Calculated volume per atom and density of crystals of space group P4_2/mcm

The table below lists the volume per atom and density of 9 crystals of space group P4_2/mcm, as calculated with PET-MAD-S 1.6 in UPET. The mean atomic mass is not a result of the calculations but follows directly from the chemical formula.

```json
[
  {"crystal": "P2O3", "volume per atom (Å³)": 10.804, "density (g/cm³)": 3.38, "mean atomic mass (u)": 21.99},
  {"crystal": "KBiF6", "volume per atom (Å³)": 17.500, "density (g/cm³)": 4.29, "mean atomic mass (u)": 45.26},
  {"crystal": "Cs2TiAg2S4", "volume per atom (Å³)": 27.984, "density (g/cm³)": 4.34, "mean atomic mass (u)": 73.07},
  {"crystal": "Y2O3", "volume per atom (Å³)": 16.005, "density (g/cm³)": 4.69, "mean atomic mass (u)": 45.16},
  {"crystal": "Cs2TiAg2Se4", "volume per atom (Å³)": 30.604, "density (g/cm³)": 5.10, "mean atomic mass (u)": 93.92},
  {"crystal": "As2O3", "volume per atom (Å³)": 12.467, "density (g/cm³)": 5.27, "mean atomic mass (u)": 39.57},
  {"crystal": "Cs2TiAg2Te4", "volume per atom (Å³)": 35.840, "density (g/cm³)": 5.35, "mean atomic mass (u)": 115.54},
  {"crystal": "Ga2TeSe", "volume per atom (Å³)": 26.639, "density (g/cm³)": 5.39, "mean atomic mass (u)": 86.50},
  {"crystal": "Sb2O3", "volume per atom (Å³)": 14.720, "density (g/cm³)": 6.58, "mean atomic mass (u)": 58.30}
]
```

The largest volume per atom in the table is found for Cs2TiAg2Te4, at 35.840 Å³, and the smallest volume per atom for P2O3, at 10.804 Å³. On the whole, a larger volume per atom is accompanied by a higher mean atomic mass, though some exceptions occur. The trend does not hold for KBiF6 and Sb2O3: although KBiF6 has the larger volume per atom of the two (17.500 Å³ against 14.720 Å³), its mean atomic mass of 45.26 u is lower than the 58.30 u of Sb2O3. Averaged over the 3 crystals that contain titanium, the volume per atom comes to 31.476 Å³, against 16.356 Å³ for the crystals that do not. For Cs2TiAg2S4 27.984 Å³, Cs2TiAg2Se4 30.604 Å³, Cs2TiAg2Te4 35.840 Å³, the volume per atom is seen to rise with each step down the group of the element that is varied.